Crystals that contain platinum: density of states near the Fermi level and mean nearest-neighbour distance

We worked through 7 crystals that contain platinum in SIESTA, computing the density of states near the Fermi level and mean nearest-neighbour distance of each with LDA, and the results went into the table below.

| crystal | DOS within 0.2 eV of the Fermi level (states/eV per atom) | mean nearest-neighbour distance (Å) |
|---|---|---|
| Pt4Mo (I4/m) | 0.873 | 2.7178 |
| PtW (P4/mmm) | 0.707 | 2.6926 |
| SrGa2Pt3 (P6/mmm) | 0.247 | 2.6620 |
| PtSnTe2S2 (P2/m) | 0.300 | 2.5383 |
| Pt2Si (I4/mmm) | 0.240 | 2.4533 |
| NbPtS4 (P2/m) | 0.608 | 2.4120 |
| PtIrSi2 (P2_1/m) | 0.134 | 2.3985 |

There was a rough trend: a larger mean nearest-neighbour distance tended to come with a higher density of states near the Fermi level. One exception was SrGa2Pt3 against NbPtS4. SrGa2Pt3 had the larger mean nearest-neighbour distance (2.6620 Å against 2.4120 Å), yet its density of states near the Fermi level was lower, 0.247 states/eV per atom against 0.608 states/eV per atom. The highest density of states near the Fermi level in the table belonged to Pt4Mo (0.873 states/eV per atom), and the lowest density of states near the Fermi level belonged to PtIrSi2 (0.134 states/eV per atom).